Calculated ionisation energy, electron affinity and minimum direct gap for a set of films that contain gallium

For 14 films that contain gallium, the ionisation energy, electron affinity and minimum direct gap listed in the table are results of calculations carried out with GPAW at the PBE+D3(BJ) level. Structural relaxation preceded the calculations and was performed with PBE.

| crystal | crystal structure | film | ionisation energy (eV) | electron affinity (eV) | minimum direct gap (eV) |
|---|---|---|---|---|---|
| Ga2InSb2P(11-20) | P3m1 | 4.3 Å | 4.97 | 3.57 | 1.58 |
| Al2Ga2BiSb2As(11-20) | – | 9 Å, As at the surface | 4.72 | 4.02 | 0.70 |
| GaInAsN(11-20) | R3m | 5.6 Å | 4.59 | 4.43 | 0.49 |
| GaAlP2(11-20) | R3m | 7.8 Å | 5.61 | 4.23 | 1.74 |
| AlGaAsN(11-20) | P3m1 | 7.2 Å | 5.03 | 4.53 | 0.51 |
| Ga2SbP(100) | Pmn2_1 | 4.1 Å | 5.37 | 3.72 | 1.64 |
| GaInSbP(11-20) | P3m1 | 6.4 Å | 4.79 | 4.43 | 0.72 |
| AlGa2Sb2As(100) | Imm2 | 8.6 Å | 4.69 | 4.17 | 0.52 |
| GaBAs2(11-20) | R3m | 11.2 Å | 4.61 | 4.24 | 0.71 |
| GaBi(110) | zinc blende | 4.6 Å | 4.43 | 3.80 | 1.03 |
| GaInO3(0001) | R-3 | 19.1 Å | 6.21 | 4.67 | 1.54 |
| Ga2PN(11-20) | R3m | 5.3 Å | 5.20 | 4.53 | 0.83 |
| Ga2AsP(100) | Pmn2_1 | 4.0 Å | 5.51 | 3.56 | 1.99 |
| Ga2O3(0001) | R-3c | 4.5 Å | 6.19 | 3.92 | 2.28 |

GaInAsN(11-20) has the smallest minimum direct gap in the table, 0.49 eV, whereas that of Ga2O3(0001), 2.28 eV, is the largest. In most of these crystals a higher ionisation energy is matched by a larger minimum direct gap, although this holds as a tendency rather than a rule.

A counterexample is provided by AlGaAsN(11-20), whose ionisation energy is higher than that of GaBi(110) (5.03 eV against 4.43 eV) while its minimum direct gap is smaller (0.51 eV against 1.03 eV). Averaged over the 3 crystals that contain nitrogen, the minimum direct gap is 0.61 eV, while the other crystals average 1.31 eV.